**Computed band gap and elastic constant C44 of crystals that contain oxygen**

All 13 crystals that contain oxygen in the table were run through VASP with LDA to obtain their band gap and elastic constant C44.

```
crystal    structure  band gap (eV)  C44 (GPa)
Ba2TiRuO6     P4/mmm          0.000        119
SrNbTeO2      P4/mmm          0.000         10
IrO2            Pa-3          0.000        180
WO3        ReO3 type          0.512         68
Sc2SeO2       I4/mmm          1.124         12
SrCaTi2O6      Fm-3m          1.819        110
ScAlCu2O4      P-3m1          2.063         27
AlCuO2          R-3m          2.156         41
ScIn3O6           R3          2.271         70
ScInO3           R3c          2.969         75
Sc2AlGaO6      P-6m2          3.325        123
Mg2ZnO3        P-3m1          3.344         90
ScInO3           R-3          3.402         77
```

For this set, elastic constant C44 shows no obvious dependence on band gap. Range of elastic constant C44: from 10 GPa for SrNbTeO2 up to 180 GPa for IrO2.